Here you will find calculated values of the minimum optical phonon frequency and formation energy for 14 crystals that contain tungsten. The calculations were done with PET-MAD-S 1.6 in UPET 0.3.1. The mean atomic mass needs no calculation. It is given by the formula of each crystal.

| crystal | structure | min. optical phonon at Γ (cm⁻¹) | formation energy (eV/atom) | mean atomic mass (u) |
|---|---|---|---|---|
| CsWN2F | P4/mmm | -605 | -0.78 | 73 |
| W4CS | I-4m2 | -117 | 0.55 | 130 |
| Ta3WC4 | R-3m | 32 | -0.49 | 97 |
| TaNbWC3 | I4mm | 47 | -0.40 | 82 |
| NbW4MoC6 | P-6m2 | 64 | -0.26 | 83 |
| RuWC2 | P3m1 | 73 | 0.47 | 77 |
| WMoN2 | Pmm2 | 81 | -0.32 | 77 |
| WMoC | P2_1/c | 96 | -0.10 | 97 |
| TaW3 | Ama2 | 104 | 0.04 | 183 |
| NbW4 | C2/m | 117 | -0.03 | 166 |
| TaAl6W | C2/m | 121 | -0.30 | 66 |
| Ti3WN4 | P-3m1 | 124 | -1.40 | 48 |
| ScHfW2Mo2 | Imm2 | 131 | -0.09 | 131 |
| V3W5 | Im-3m | 135 | -0.12 | 134 |

Comparing the minimum optical phonon frequency with the mean atomic mass across the table, no clear pattern appears. In the phonon tables, a negative frequency is the usual way of writing an imaginary one. Such a value means that the structure is not stable in this form. Whether each of these crystals can be made is not something these calculations can show. Some exist only on paper.